Calculated mean nearest-neighbour distance and density of states near the Fermi level of crystals of two elements

For 11 crystals of two elements, the mean nearest-neighbour distance and density of states near the Fermi level below were computed with SCAN+rVV10 using VASP. The mean atomic mass is not a calculated result but follows from the formula.

<table>
<tr><th>crystal</th><th>structure</th><th>mean atomic mass (u)</th><th>mean nearest-neighbour distance (Å)</th><th>DOS within 0.2 eV of the Fermi level (states/eV per atom)</th></tr>
<tr><td>KO2</td><td>I4/mmm</td><td>23.70</td><td>1.760</td><td>1.584</td></tr>
<tr><td>NiO</td><td>CsCl type</td><td>37.35</td><td>2.233</td><td>1.005</td></tr>
<tr><td>Ti2Ni</td><td>I4/mcm</td><td>51.48</td><td>2.513</td><td>1.370</td></tr>
<tr><td>TeO2</td><td>Aea2</td><td>53.20</td><td>1.925</td><td>0.040</td></tr>
<tr><td>MoB</td><td>I4_1/amd</td><td>53.38</td><td>2.083</td><td>0.305</td></tr>
<tr><td>Zn6Mo</td><td>Fm-3m</td><td>69.75</td><td>2.675</td><td>0.575</td></tr>
<tr><td>PdRh2</td><td>Immm</td><td>104.08</td><td>2.672</td><td>1.631</td></tr>
<tr><td>Ag3Sn</td><td>Pmmn</td><td>110.58</td><td>2.922</td><td>0.247</td></tr>
<tr><td>Pt2Si</td><td>I4/mmm</td><td>139.41</td><td>2.441</td><td>0.238</td></tr>
<tr><td>Pt2Rh</td><td>I4/mmm</td><td>164.36</td><td>2.702</td><td>1.707</td></tr>
<tr><td>AgPt2</td><td>I4/mmm</td><td>166.01</td><td>2.724</td><td>1.092</td></tr>
</table>

Here mean nearest-neighbour distance and density of states near the Fermi level vary without a clear connection.